### Table of calculated formation energy, density of states near the Fermi level and mean nearest-neighbour distance for crystals that contain mercury

For 7 crystals that contain mercury, the formation energy, density of states near the Fermi level and mean nearest-neighbour distance were calculated with PBEsol. The calculations were performed with Quantum ESPRESSO, and the results are collected in the table. The mean atomic mass depends only on the chemical formula and is therefore not a result of the calculations.

| crystal | formation energy (eV/atom) | DOS within 0.2 eV of the Fermi level (states/eV per atom) | mean atomic mass (u) | mean nearest-neighbour distance (Å) |
|---|---|---|---|---|
| NiHg2 (P4/mmm) | 0.013 | 0.530 | 153.29 | 2.6442 |
| CoHgPb2O4 (P4/mmm) | -0.810 | 0.500 | 92.24 | 2.1738 |
| InHgO (P4/mmm) | -0.138 | 0.400 | 110.47 | 2.4158 |
| InHg2 (I4/mmm) | -0.025 | 0.346 | 172.00 | 3.1412 |
| ZnHg2Pd (Pmm2) | -0.122 | 0.325 | 143.25 | 2.7676 |
| Hg2AsCl (R3m) | -0.146 | 0.166 | 127.89 | 2.6185 |
| Cd2Hg2SO3 (P4/mmm) | -0.486 | 0.164 | 88.26 | 2.2975 |

Where the mean nearest-neighbour distance is larger, the mean atomic mass is mostly higher too. An exception to this trend is ZnHg2Pd: its mean nearest-neighbour distance is larger than that of NiHg2 (2.7676 Å vs 2.6442 Å), yet its mean atomic mass is lower (143.25 u vs 153.29 u).